# Band gap and volume per atom for a set of crystals of space group P6_3mc

This table summarises the band gap and volume per atom of 9 crystals of space group P6_3mc. The values are not measured but were calculated with PBEsol in ABINIT.

\begin{tabular}{lrr}
\hline
crystal & band gap (eV) & volume per atom (Å³) \\
\hline
NbAlWC & 0.0 & 13.7 \\
TiTaAlC & 0.0 & 13.8 \\
Hf2MoC3 & 0.0 & 14.3 \\
Ga4SbN3 & 0.0 & 14.9 \\
Ga4SbP3 & 0.5 & 22.0 \\
ZnTe & 1.3 & 28.0 \\
KSnP & 0.9 & 28.9 \\
KSnAs & 0.4 & 31.0 \\
KSnSb & 0.3 & 35.8 \\
\hline
\end{tabular}

A regular decrease in the band gap is seen when a single element is replaced by heavier members of its group: KSnP 0.9 eV, KSnAs 0.4 eV, KSnSb 0.3 eV. Crystals with a larger band gap tend, on the whole, to have a larger volume per atom as well. One departure concerns ZnTe and KSnSb. With a band gap of 1.3 eV, ZnTe exceeds KSnSb (0.3 eV), while its volume per atom, at 28.0 Å³, is smaller than that of KSnSb, at 35.8 Å³. Of the crystals in the table, 3 contain carbon. Their mean band gap is 0.0 eV, while that of the remaining crystals is 0.6 eV.